**Computed formation energy and volume per atom of crystals that contain titanium**

Below you find the formation energy and volume per atom for 16 crystals that contain titanium. The numbers are calculated values. We used SevenNet-l3i5 in SevenNet. The column for mean atomic mass needs no calculation. The formula gives it directly.

| crystal | structure | formation energy (eV/atom) | volume per atom (Å³) | mean atomic mass (u) |
|---|---|---|---|---|
| MgTiO3 | P4mm | -2.7460 | 12.88 | 24.0 |
| NaLiTi4O6 | P-3m1 | -2.5019 | 9.92 | 26.4 |
| Zr2TiSiO8 | I-4m2 | -3.1014 | 12.00 | 32.2 |
| ZrTiO4 | I4_1/a | -3.1696 | 11.09 | 33.8 |
| YTiO3 | cubic perovskite | -2.9623 | 11.80 | 37.0 |
| Ti2MoN3 | Immm | -1.2235 | 9.79 | 39.0 |
| Zr2Ti2VN5 | Imm2 | -1.5267 | 10.61 | 39.9 |
| TiVSi3Ge | C2 | -0.4662 | 13.80 | 42.6 |
| ZrHfTiGeO8 | P2 | -2.8329 | 12.87 | 43.2 |
| Sc2TiBiO6 | R3 | -2.7311 | 12.58 | 44.3 |
| TiNbSiC | R3m | -0.7274 | 13.53 | 45.2 |
| Ti2Al5Co2Rh5 | P4mm | -0.8972 | 13.48 | 61.6 |
| Ti5Se4 | I4/m | -1.0923 | 18.50 | 61.7 |
| TiPbSO2 | Amm2 | -1.7631 | 16.18 | 63.8 |
| Ti2AlRu3 | P4/mmm | -0.7897 | 14.32 | 71.0 |
| TiMo3 | P2/m | -0.1422 | 15.80 | 83.9 |

Crystals with a higher formation energy tend to have a higher mean atomic mass as well. Compare TiVSi3Ge with TiPbSO2. The formation energy is -0.4662 eV/atom for TiVSi3Ge and -1.7631 eV/atom for TiPbSO2. By the tendency, you would expect the opposite of what we find: the mean atomic mass of TiVSi3Ge is lower, 42.6 u against 63.8 u. Ti2MoN3 and Sc2TiBiO6 are another exception. Ti2MoN3 has the higher formation energy (-1.2235 eV/atom against -2.7311 eV/atom). Yet its mean atomic mass is lower: 39.0 u against 44.3 u.